# Computed Poisson's ratio and Debye temperature of selected crystals that contain nitrogen

Using PET-OMat-S+D3(BJ) in UPET, I worked out the Poisson's ratio and Debye temperature for 14 crystals that contain nitrogen, and these calculated values make up the table below.

```
crystal         structure  Poisson's ratio  elastic Debye temperature (K)
BN            zinc blende           0.1352                           1844
Y2ScInN4             Cccm           0.2274                            590
ScInN2               Pmmn           0.2472                            594
Si5GeN8               I-4           0.2515                            944
In2BN3             Cmc2_1           0.2804                            541
AlGa3In4N8             Pm           0.2852                            481
Al2InP2N             Imm2           0.2854                            458
Hf3Si6Ge3N16           P1           0.2954                            529
KLaBrN                R3m           0.2996                            244
Si2Ge3SnN8             Pm           0.3150                            537
YAlIn2N4             Ama2           0.3349                            404
ZnSiN2               R-3m           0.3373                            653
GaBAsN               Amm2           0.3606                            331
Hf3Si3N8              P-6           0.3718                            351
```

Looking at the Poisson's ratio, the two ends of the range are Hf3Si3N8 at 0.3718 and BN at 0.1352. There is a general tendency for the Debye temperature to be lower where the Poisson's ratio is higher. ZnSiN2 and AlGa3In4N8 are a case where the tendency fails, since ZnSiN2 has the higher Poisson's ratio (0.3373 compared with 0.2852) but a Debye temperature that is higher (653 K compared with 481 K).